Surface energy and band gap of films with (100) faces that contain boron

For this report, 10 films with (100) faces that contain boron were studied. Their surface energy and band gap, as calculated with r2SCAN in GPAW, are shown in the table.

```
crystal,crystal structure,film,surface energy (J/m²),band gap (eV)
V3B2(100),P4/mbm,11.4 Å,4.1,0.0
RuB2(100),Pmmn,8.6 Å,2.7,0.0
YNi2B2C(100),I4/mmm,5.3 Å,2.4,0.0
B3P2N(100),Imm2,4.5 Å,1.5,0.0
Al2BAsP2(100),Imm2,5.5 Å,1.1,0.5
B2Te5(100),I4/m,7.6 Å,0.2,1.0
Al2B3As5(100),C2,16.5 Å,1.6,1.1
B3Sb2As(100),Imm2,3.6 Å,1.0,1.1
GaB2As3(100),Imm2,3.6 Å,0.7,1.7
BPS4(100),I-4,7.9 Å,0.6,2.2
```

When the crystals are compared, those with a higher surface energy usually show a smaller band gap, though there may be exceptions. An exception is Al2B3As5(100): its surface energy is higher than that of Al2BAsP2(100) (1.6 J/m² against 1.1 J/m²), yet its band gap is larger (1.1 eV against 0.5 eV). V3B2(100) has the highest surface energy in the table (4.1 J/m²), while the lowest surface energy belongs to B2Te5(100) (0.2 J/m²).